The table below lists the defect formation energy, maximum shift of a host atom and gap between filled and empty levels of 10 carbon vacancies, calculated with PBEsol in VASP.

| crystal | crystal structure | defect | defect formation energy (eV) | max. shift of a host atom (Å) | gap between filled and empty levels (eV) |
|---|---|---|---|---|---|
| MgCO3 | R-3c | C vacancy, cell of 29 atoms | 10.266 | 0.06 | 0.0 |
| CdCO3 | R-3c | C vacancy, cell of 29 atoms | 6.473 | 1.16 | 1.5 |
| SiC | wurtzite | C vacancy, cell of 35 atoms | 4.601 | 0.04 | 0.0 |
| GeSiC2 | P3m1 | C vacancy (next to 1 Ge and 3 Si), −1% biaxial strain in the (0001) plane, cell of 31 atoms | 3.536 | 0.15 | 0.2 |
| TiSi5C6 | P3m1 | C vacancy (site 5 of 6), cell of 47 atoms | 3.384 | 0.06 | 0.0 |
| Si4SnC5 | I-4 | C vacancy (next to 3 Si and 1 Sn), cell of 29 atoms | 3.235 | 0.28 | 0.4 |
| SiPbC2 | P3m1 | C vacancy (site 4 of 6), cell of 35 atoms | 2.823 | 0.32 | 0.0 |
| SnC | wurtzite | C vacancy, cell of 35 atoms | 2.210 | 0.08 | 0.0 |
| SiSnC2 | P3m1 | C vacancy (next to 3 Si and 1 Sn), cell of 31 atoms | 2.116 | 0.46 | 1.1 |
| Si3PbC4 | Pmm2 | C vacancy (next to 2 Si), cell of 31 atoms | 0.784 | 0.25 | 0.0 |

The maximum shift of a host atom ranged from 0.04 Å for the C vacancy in SiC to 1.16 Å for the C vacancy in CdCO3. Crystals with a larger maximum shift of a host atom generally had a larger gap between filled and empty levels as well. The C vacancy in SiPbC2 and the C vacancy in GeSiC2 went against this trend. The C vacancy in SiPbC2 had the larger maximum shift of a host atom of the two (0.32 Å against 0.15 Å), yet its gap between filled and empty levels was smaller: 0.0 eV against 0.2 eV.

All defects were neutral, and their energies referred to atoms exchanged with the pure elements.